### Lattice parameter c, Poisson's ratio and elastic constant C12 for a set of crystals of the WC type

For 9 crystals of the WC type, the table gives the lattice parameter c, Poisson's ratio and elastic constant C12 as calculated with MACE-MPA-0 in MACE.

```
crystal  c (Å)  Poisson's ratio  C12 (GPa)
CoAg     4.598             0.34     145.43
FePd     4.354             0.34     140.22
NiPd     4.243             0.33     137.45
CoRh     4.192             0.28     157.19
WP       3.242             0.32     217.00
NbC      2.908             0.39     271.79
TaC      2.887             0.37     223.63
NbN      2.881             0.31     277.72
CrC      2.614             0.31     223.18
```

In most cases, a crystal whose elastic constant C12 is higher has a smaller lattice parameter c. An exception: CoAg, with a higher elastic constant C12 than NiPd (145.43 GPa against 137.45 GPa), has a lattice parameter c of 4.598 Å, which is larger than the 4.243 Å of NiPd. Of the crystals in the table, 3 contain carbon. Their mean elastic constant C12 is 239.53 GPa, against 179.17 GPa for the remaining ones. Highest value of elastic constant C12: NbN, 277.72 GPa. Lowest value: NiPd, 137.45 GPa.